The table below lists the effective electron mass, effective hole mass, band gap and formation energy of 11 crystals of space group P-31m, calculated with PBEsol in VASP.

| crystal | electron mass (mₑ) | hole mass (mₑ) | band gap (eV) | formation energy (eV/atom) |
|---|---|---|---|---|
| GaSiO3 | 0.39 | 0.58 | 3.747 | −2.3863 |
| PbAs2O6 | 0.35 | 0.61 | 2.189 | −1.3848 |
| CdSn2Cl6 | 0.37 | 0.68 | 1.467 | −1.0106 |
| CdPb2Cl6 | 0.38 | 0.73 | 2.171 | −1.1026 |
| La2MoO6 | 0.82 | 1.09 | 1.740 | −2.7014 |
| Tl2MoO6 | 0.39 | 1.26 | 1.023 | −1.1827 |
| CdPbSb4O12 | 0.32 | 1.41 | 1.767 | −1.4947 |
| CaTa2O6 | 1.32 | 2.02 | 4.157 | −3.0663 |
| CaSb2O6 | 0.39 | 3.25 | 2.814 | −2.0072 |
| SrCaSb4O12 | 0.40 | 3.44 | 2.856 | −2.0128 |
| SrBi2O6 | 0.37 | 3.67 | 1.257 | −1.4592 |

The effective electron mass and the formation energy mostly moved in opposite directions: where the effective electron mass was larger, the formation energy was usually lower. Comparing CdPb2Cl6 with CdPbSb4O12 gave an exception. CdPb2Cl6 had a larger effective electron mass, 0.38 mₑ against 0.32 mₑ, and still a formation energy that was higher, −1.1026 eV/atom against −1.4947 eV/atom. For the 3 crystals that contain calcium, the mean effective electron mass came to 0.70 mₑ, compared with 0.42 mₑ for the others. CaTa2O6 came out with the largest effective electron mass, 1.32 mₑ, while CdPbSb4O12 had the smallest effective electron mass, 0.32 mₑ.